A table of band gap and maximum atomic spin moment for crystals of space group C2/m

The table below lists 10 crystals of space group C2/m with their band gap and maximum atomic spin moment, all of them calculated with r2SCAN in VASP 6.6.1.

```
crystal    band gap (eV)  max. spin moment of an atom (μB)
Y5Mo2O12            0.39                              0.33
Cu2As2O7            0.71                              0.71
HfV3O8              0.00                              1.13
V3MoO8              0.00                              1.51
Na2CoSnO4           1.34                              2.66
Zn3CoF8             1.95                              2.77
Mg2Mn3O8            1.80                              2.86
FeCo2Se4            0.00                              3.08
Cr5Te8              0.00                              3.42
MnCo2Se4            0.00                              4.13
```

As far as this table goes, the band gap and the maximum atomic spin moment have no clear connection. Of all the crystals here, the maximum atomic spin moment is largest for MnCo2Se4 (4.13 μB) and smallest for Y5Mo2O12 (0.33 μB).